### Calculated electron affinity, ionisation energy and minimum direct gap for films with (001) faces

The electron affinity, ionisation energy and minimum direct gap of 6 films with (001) faces are given in the table. All of them were obtained from calculations with PBE in PySCF. The crystal structures themselves had been relaxed beforehand with a different method, PBEsol.

```json
[
  {"crystal": "RuSe2(001)", "crystal structure": "Pa-3", "film": "8.9 Å", "electron affinity (eV)": 4.25, "ionisation energy (eV)": 4.88, "minimum direct gap (eV)": 0.62},
  {"crystal": "PbS(001)", "crystal structure": "rock salt", "film": "8.9 Å", "electron affinity (eV)": 3.38, "ionisation energy (eV)": 4.32, "minimum direct gap (eV)": 0.95},
  {"crystal": "SnS2(001)", "crystal structure": "Fd-3m", "film": "5.2 Å", "electron affinity (eV)": 4.56, "ionisation energy (eV)": 5.75, "minimum direct gap (eV)": 1.35},
  {"crystal": "Ge(001)", "crystal structure": "diamond", "film": "7.1 Å, H-capped", "electron affinity (eV)": 3.48, "ionisation energy (eV)": 5.01, "minimum direct gap (eV)": 1.53},
  {"crystal": "CaS(001)", "crystal structure": "rock salt", "film": "8.5 Å", "electron affinity (eV)": 2.29, "ionisation energy (eV)": 4.84, "minimum direct gap (eV)": 2.55},
  {"crystal": "CsI(001)", "crystal structure": "rock salt", "film": "15.3 Å", "electron affinity (eV)": 1.45, "ionisation energy (eV)": 5.42, "minimum direct gap (eV)": 3.97}
]
```

CsI(001) has the largest minimum direct gap in the table, at 3.97 eV. The smallest minimum direct gap belongs to RuSe2(001), at 0.62 eV. The minimum direct gap and the electron affinity mostly move in opposite directions here, with a larger minimum direct gap usually meaning a smaller electron affinity. An example that does not fit is SnS2(001), whose minimum direct gap of 1.35 eV is larger than the 0.62 eV of RuSe2(001), while its electron affinity, at 4.56 eV, is larger than the 4.25 eV of RuSe2(001).